# A table of point defects in crystals that contain carbon with their change in volume per atom and maximum gap near the Fermi level

The table below lists the change in volume per atom and maximum gap near the Fermi level of 20 point defects in crystals that contain carbon, all calculated with PBEsol in VASP.

```
crystal    crystal structure                                              defect  change in volume (%)  max. gap near the Fermi level (eV)
SiPbC2                  P3m1                          Ga-doped, cell of 36 atoms                   0.7                                0.34
GeC                   P6_3mc       25% N, −2% biaxial strain in the (0001) plane                   0.7                                0.85
Si5PbC6                 P3m1                          Al-doped, cell of 36 atoms                   0.5                                1.02
Si7SnC8                  R3m                                             4.17% B                   0.7                                0.86
ScAlCO                  R-3m                          As-doped, cell of 32 atoms                   3.7                                0.22
SiC                   P6_3mc                                             6.25% N                  -0.6                                1.67
ZrSiC2                P6_3mc                                            12.5% Sc                  -0.5                                0.40
TiSiC2                P6_3mc                           P-doped, cell of 32 atoms                   3.4                                0.65
Al2CS                    R3m                          Sb-doped, cell of 28 atoms                   3.5                                0.98
TiSi2C3               P6_3mc                                             5.56% N                  -0.6                                1.07
AlAuC2N4                C2/m                                             16.7% B                  -1.7                                2.19
Al4C3                   R-3m                          Hg-doped, cell of 28 atoms                   3.4                                0.53
Ag2CO3                P2_1/m                          Zn-doped, cell of 36 atoms                  -0.5                                0.34
Mg2C3                   Pnnm                          Sn-doped, cell of 30 atoms                   4.1                                1.44
HfTiSi2C4               P3m1                          In-doped, cell of 32 atoms                   2.9                                0.68
Si4SnC5                  R3m                                                5% N                  -0.6                                0.77
Si5SnC6                   Cm                          Al-doped, cell of 24 atoms                   1.2                                1.84
Ga2CS                    R3m                          Zn-doped, cell of 28 atoms                   0.0                                0.71
Si4GeC5                 P3m1                          In-doped, cell of 40 atoms                   1.6                                0.80
HfSiC2                P6_3mc  6.25% As, +0.8% biaxial strain in the (0001) plane                   2.6                                0.78
```

If we sort the crystals by maximum gap near the Fermi level, the change in volume per atom values come out in no recognisable order. If we sort by maximum gap near the Fermi level, AlAuC2N4 with 16.7% B comes out on top with 2.19 eV and As-doped ScAlCO ends up last with 0.22 eV.